Using VASP at the PBEsol level, we calculated the density of states near the Fermi level and formation energy of 10 crystals of space group Cmmm. The table summarizes the results. The mean atomic mass is not a calculated result but follows from the chemical formula.

```
crystal	mean atomic mass (u)	DOS within 0.2 eV of the Fermi level (states/eV per atom)	formation energy (eV/atom)
LuWO4	70	0.470	-2.67
Hf3TiN4	80	0.372	-1.96
Y3HfN4	63	0.139	-1.95
Hf2TiTaN4	80	0.391	-1.74
ZrNbMo2N4	54	0.589	-0.94
TaCrS4	60	0.414	-0.75
Al3CoRu2	57	0.747	-0.63
Ti4Al3Si	38	0.749	-0.48
Mn3AuPd2	96	0.613	-0.03
BiSbSe4	108	0.747	0.04
```

A higher density of states near the Fermi level mostly goes with a higher formation energy. LuWO4 departs from this trend: its density of states near the Fermi level of 0.470 states/eV per atom exceeds the 0.139 states/eV per atom of Y3HfN4, yet its formation energy of −2.67 eV/atom is lower than the −1.95 eV/atom of Y3HfN4. Ti4Al3Si has the highest density of states near the Fermi level in the table at 0.749 states/eV per atom, while Y3HfN4 has the lowest at 0.139 states/eV per atom.